Table of elastic constant C12, transverse speed of sound, longitudinal speed of sound and band gap for crystals that contain silicon

For 18 crystals that contain silicon, the elastic constant C12, transverse speed of sound, longitudinal speed of sound and band gap were calculated with PBEsol. The program used was VASP 6.6.1. The table below shows the results.

| crystal | structure | C12 (GPa) | transverse speed of sound (km/s) | longitudinal speed of sound (km/s) | band gap (eV) |
|---|---|---|---|---|---|
| Tl2HgSiTe4 | I-42m | 21.90 | 1.20 | 2.316 | 0.2 |
| SiPb | NiAs type | 45.95 | 1.52 | 3.191 | 0.0 |
| Pt2Si | I4/mmm | 218.36 | 2.13 | 4.616 | 0.0 |
| Si3Ge5Sn2 | I-4m2 | 24.27 | 3.01 | 5.136 | 0.0 |
| Zn4SiGeO8 | P3m1 | 121.50 | 2.36 | 5.712 | 1.9 |
| HfSiO | P4/nmm | 119.38 | 3.50 | 5.998 | 0.0 |
| ZrPdSi | P-62m | 120.48 | 3.26 | 6.060 | 0.0 |
| WSiGe | P4/nmm | 125.87 | 3.91 | 6.254 | 0.0 |
| NiRuSi4 | R-3m | 134.63 | 2.74 | 6.375 | 0.0 |
| ZrRu2Si2 | I4/mmm | 151.86 | 3.33 | 6.457 | 0.0 |
| NbFeCoSi | F-43m | 199.98 | 3.14 | 6.555 | 0.0 |
| ZrSiS4 | I4_1/amd | 30.90 | 3.58 | 6.649 | 1.5 |
| Nb2V2Si4As3P | I4mm | 47.57 | 4.23 | 7.143 | 0.0 |
| Mg4HfSiO8 | F-43m | 119.52 | 3.84 | 7.235 | 4.2 |
| ZrSiS | P4/nmm | 85.11 | 4.35 | 7.287 | 0.0 |
| ScTaSiGeO8 | I-4m2 | 89.47 | 4.09 | 7.754 | 3.8 |
| ZnSiN2 | P3m1 | 125.51 | 4.42 | 8.006 | 0.7 |
| Si2SnC3 | P6_3mc | 99.50 | 5.27 | 8.674 | 0.9 |

The highest transverse speed of sound in the table belongs to Si2SnC3 (5.27 km/s), and the lowest to Tl2HgSiTe4 (1.20 km/s). When the crystals are compared by transverse speed of sound, those with a higher transverse speed of sound mostly also have a higher longitudinal speed of sound. Compare HfSiO and NiRuSi4. HfSiO has the higher transverse speed of sound, 3.50 km/s against 2.74 km/s. Its longitudinal speed of sound, however, is lower: 5.998 km/s against 6.375 km/s. WSiGe and NbFeCoSi break the tendency too. The transverse speed of sound of WSiGe is higher, at 3.91 km/s compared with 3.14 km/s for NbFeCoSi, but its longitudinal speed of sound is lower, at 6.254 km/s compared with 6.555 km/s. A band gap from PBEsol is usually smaller than the measured band gap of the same crystal. Some of these crystals exist only on paper. Calculations like these do not show which of them can be made.